**Crystals that contain tantalum: computed density of states near the Fermi level and formation energy**

Below you find the density of states near the Fermi level and formation energy for 12 crystals that contain tantalum. The numbers are calculated values. We used r2SCAN in VASP. Mean atomic mass comes straight from the chemical formula, not from the calculations.

```
crystal	DOS within 0.2 eV of the Fermi level (states/eV per atom)	mean atomic mass (u)	formation energy (eV/atom)
HfTaN2 (P-3m1)	0.41	96.86	-1.282
TiTaN2 (P-3m1)	0.56	64.21	-1.367
Hf2Ta3 (C2/m)	1.11	179.97	0.105
TaV2N3 (R32)	0.08	54.14	-1.353
Ba2TaRuO6 (Fm-3m)	0.34	65.27	-2.783
Hf2TiTaSi4 (Pmmm)	0.49	87.27	-0.393
Ta2Al5Cu (P4/mmm)	0.48	70.04	-0.230
Ta8W (I4/mmm)	1.13	181.27	-0.017
Ta2Nb2CN3 (I4/mmm)	0.45	75.22	-1.008
TaNb3VN5 (Cm)	0.09	58.06	-1.350
Ta4SnPbC4 (P3m1)	0.18	109.78	0.077
TaWC2 (P3m1)	0.55	97.20	0.218
```

The highest formation energy belongs to TaWC2 (0.218 eV/atom). The lowest formation energy belongs to Ba2TaRuO6 (−2.783 eV/atom). Compare the formation energy with the mean atomic mass. On the whole, a higher formation energy comes with a higher mean atomic mass. The tendency does not always hold. For Ta2Al5Cu the formation energy is −0.230 eV/atom, for HfTaN2 it is −1.282 eV/atom. The mean atomic mass of Ta2Al5Cu is 70.04 u, which is lower than the 96.86 u of HfTaN2. The 5 crystals that contain nitrogen have a mean formation energy of −1.272 eV/atom. For the others the mean is −0.432 eV/atom.